A survey of elastic constant C13, elastic constant C11 and minimum optical phonon frequency in crystals that contain arsenic

Calculations with PET-OMat-S in UPET supplied the elastic constant C13, elastic constant C11 and minimum optical phonon frequency for the 7 crystals that contain arsenic listed here.

```
crystal     structure  C13 (GPa)  C11 (GPa)  min. optical phonon at Γ (cm⁻¹)
MgPtAs2           R3m       49.8      67.81                             26.0
NiPtAs         P4/nmm      153.2     175.79                             31.0
LaZn2AlAs      P4/nmm       52.4      96.42                             40.9
AlGa2As3         P3m1       28.5     121.15                             54.7
KHfAsCl2        P-6m2       15.6      57.39                             67.5
Ti2AlAs3        P-6m2       82.2     142.52                             85.2
Be2GeSnAs4        I-4       41.7     103.62                             85.6
```

The highest elastic constant C11 in the table belongs to NiPtAs (175.79 GPa), the lowest to KHfAsCl2 (57.39 GPa). Broadly speaking, elastic constant C13 and elastic constant C11 increase together in this table. The tendency does not hold everywhere. For MgPtAs2, the elastic constant C13 is 49.8 GPa, above the 28.5 GPa of AlGa2As3, but the elastic constant C11 of MgPtAs2, 67.81 GPa, is lower than that of AlGa2As3, 121.15 GPa.